For 8 films with (010) faces, the ionisation energy, electron affinity and band gap were calculated with LDA in Quantum ESPRESSO, and the results are collected below. All structures had been relaxed with PBE before the properties were calculated with a different method.

| crystal | crystal structure | film | ionisation energy (eV) | electron affinity (eV) | band gap (eV) |
|---|---|---|---|---|---|
| Ga2SiGeO7(010) | Cm | 4.1 Å | 6.5 | 5.97 | 0.5 |
| Si4SO7(010) | – | 9 Å, S at the surface | 6.3 | 5.35 | 0.9 |
| SiO2(010) | – | 9 Å, O at the surface | 6.9 | 5.35 | 1.6 |
| ScAl2InO6(010) | P2_1/c | 10.3 Å | 6.4 | 4.79 | 1.6 |
| Ca2BrF3(010) | – | 8 Å, Br at the surface | 6.2 | 4.08 | 2.1 |
| CaF2(010) | – | 8 Å, F at the surface | 8.3 | 2.84 | 5.5 |
| SrCO3(010) | Pnma | 10.3 Å | 6.3 | 2.57 | 3.7 |
| HfO2(010) | P2_1/c | 10.4 Å | 4.0 | 2.14 | 1.9 |

The band gap ranges from 0.5 eV for Ga2SiGeO7(010) up to 5.5 eV for CaF2(010). Crystals with a larger band gap tend to have a smaller electron affinity.

One exception is CaF2(010), which has a larger band gap than HfO2(010) (5.5 eV against 1.9 eV) but a larger electron affinity (2.84 eV against 2.14 eV). The 3 crystals that contain silicon have a mean band gap of 1.0 eV, against 3.0 eV for the others.